**The density of states near the Fermi level and maximum atomic spin moment of films with (10-10) faces**

For 9 films with (10-10) faces, the density of states near the Fermi level and maximum atomic spin moment were computed with LDA in VASP, and the results appear in the table. The structures used here had first been relaxed with PBEsol.

```
crystal	crystal structure	film	DOS within 0.2 eV of the Fermi level (states/eV per atom)	max. spin moment of an atom (μB)
MnSe(10-10)	NiAs type	6.5 Å	0.8	3.54
Mn5Pd3Pt2Ge5(10-10)	–	10 Å, Pt at the surface	0.6	3.41
MnFeTe2(10-10)	P-3m1	14.1 Å	0.8	3.40
FePd(10-10)	NiAs type	9.3 Å	0.9	2.95
Ti2Cr2Sb3P(10-10)	–	14 Å, P at the surface	0.7	2.51
CoPd(10-10)	–	9 Å, Co at the surface	1.7	1.94
V3P2Se(10-10)	–	8 Å, Se at the surface	1.1	0.00
V3P2S(10-10)	–	8 Å, S at the surface	1.0	0.00
V3AsP2(10-10)	–	8 Å, As at the surface	1.0	0.00
```

Among these crystals, CoPd(10-10) had the highest density of states near the Fermi level, at 1.7 states/eV per atom, and Mn5Pd3Pt2Ge5(10-10) the lowest, at 0.6 states/eV per atom. Broadly, the crystals with the larger maximum atomic spin moments were those with the lower densities of states near the Fermi level. The tendency did not hold for CoPd(10-10) and V3P2S(10-10). Although CoPd(10-10) had the larger maximum atomic spin moment, 1.94 μB against 0.00 μB, its density of states near the Fermi level was higher (1.7 states/eV per atom against 1.0 states/eV per atom). The 3 crystals that contain manganese had a mean density of states near the Fermi level of 0.7 states/eV per atom, the rest one of 1.1 states/eV per atom.